### Outward shift of the neighbours and maximum shift of a host atom of oxygen vacancies

This table holds calculated values of the outward shift of the neighbours and maximum shift of a host atom for 14 oxygen vacancies. The calculations were done in the chgnet package at the CHGNet 0.3.0 level.

| crystal | crystal structure | defect | mean outward shift of neighbours (Å) | max. shift of a host atom (Å) |
|---|---|---|---|---|
| NaCo5O3F5 | Cm | O vacancy (site 3 of 3), cell of 27 atoms | 0.29 | 0.44 |
| Si2GeSnO8 | Cmmm | O vacancy (next to 1 O, 2 Si and 1 Sn), cell of 23 atoms | -0.23 | 0.84 |
| Fe3PO7 | R3m | O vacancy (3-fold site), cell of 32 atoms | 0.14 | 0.63 |
| ScFe2RuO6 | R3 | O vacancy (site 2 of 2), cell of 39 atoms | 0.10 | 0.18 |
| YAl3O6 | C2/m | O vacancy (next to 4 Al), cell of 29 atoms | 0.08 | 0.36 |
| HfSi2GeO8 | I-4 | O vacancy (3-fold site), cell of 23 atoms | 0.76 | 0.77 |
| Si3GeO8 | Cmmm | O vacancy (site 3 of 3), cell of 23 atoms | 0.21 | 0.24 |
| SnO2 | rutile | O vacancy, cell of 23 atoms | 0.09 | 0.11 |
| TiVO4 | Cmmm | O vacancy (next to 2 Ti and 1 V), cell of 23 atoms | 0.22 | 0.24 |
| IrWO6 | P4/mmm | O vacancy (next to 2 Ir), cell of 31 atoms | 0.20 | 0.20 |
| WMoO6 | P4mm | O vacancy (next to 1 Mo), cell of 31 atoms | 0.32 | 0.32 |
| ZrHfO4 | P-4m2 | O vacancy (next to 2 Hf), cell of 23 atoms | 0.08 | 0.29 |
| La2TaNbO8 | P2 | O vacancy (site 4 of 4), cell of 23 atoms | 0.28 | 0.31 |
| Ca6PtO8 | Fm-3m | O vacancy (6-fold site), cell of 29 atoms | 0.11 | 0.13 |

In this table, the maximum shift of a host atom and the outward shift of the neighbours show no clear relation to each other.